**Computed outward shift of the neighbours and defect formation energy for point defects in crystals that contain scandium**

We computed the outward shift of the neighbours and defect formation energy of 10 point defects in crystals that contain scandium at the MACE-MPA-0 level in MACE, and the table gathers the values.

```
crystal    crystal structure                                             defect  mean outward shift of neighbours (Å)  defect formation energy (eV)
YScO3                   C2/m                 Y-on-Sc antisite, cell of 30 atoms                                 0.093                         0.112
ScTaMo4                F-43m                       Mo vacancy, cell of 23 atoms                                -0.061                         2.346
Y2Sc3InN6                 Pm          N vacancy (site 6 of 6), cell of 35 atoms                                 0.035                         2.419
ScCoTe                 P-43m  Co-on-Sc antisite (4-fold site), cell of 24 atoms                                -0.055                         2.737
MgSc2Se4              spinel                       Mg vacancy, cell of 27 atoms                                 0.000                         2.880
ScTaPb2O6               Amm2         O vacancy (next to 2 Sc), cell of 29 atoms                                 0.142                         4.789
ScInN2                  P3m1         Sc vacancy (site 2 of 3), cell of 35 atoms                                 0.156                         5.992
ScInCdO4                 R3m                       In vacancy, cell of 27 atoms                                 0.321                         7.273
Y2ScAlO6                 R-3                       Sc vacancy, cell of 39 atoms                                 0.095                        11.815
Sc2GaInO6                 R3         Sc vacancy (site 2 of 2), cell of 39 atoms                                 0.214                        12.390
```

Crystals with a larger outward shift of the neighbours tend to have a higher defect formation energy as well, though not necessarily without exceptions. One exception is given by the Y-on-Sc antisite in YScO3 and the Co-on-Sc antisite in ScCoTe: the outward shift of the neighbours is larger for the Y-on-Sc antisite in YScO3 (0.093 Å) than for the Co-on-Sc antisite in ScCoTe (-0.055 Å), while the defect formation energy is lower for the Y-on-Sc antisite in YScO3 (0.112 eV) than for the Co-on-Sc antisite in ScCoTe (2.737 eV). The 5 crystals that contain oxygen have a mean outward shift of the neighbours of 0.173 Å, compared with 0.015 Å for the rest. At the top end of the outward shift of the neighbours values sits the In vacancy in ScInCdO4 with 0.321 Å. At the bottom end is the Mo vacancy in ScTaMo4 with -0.061 Å. Each defect is neutral, and its energy is defined for atoms exchanged with the pure elements.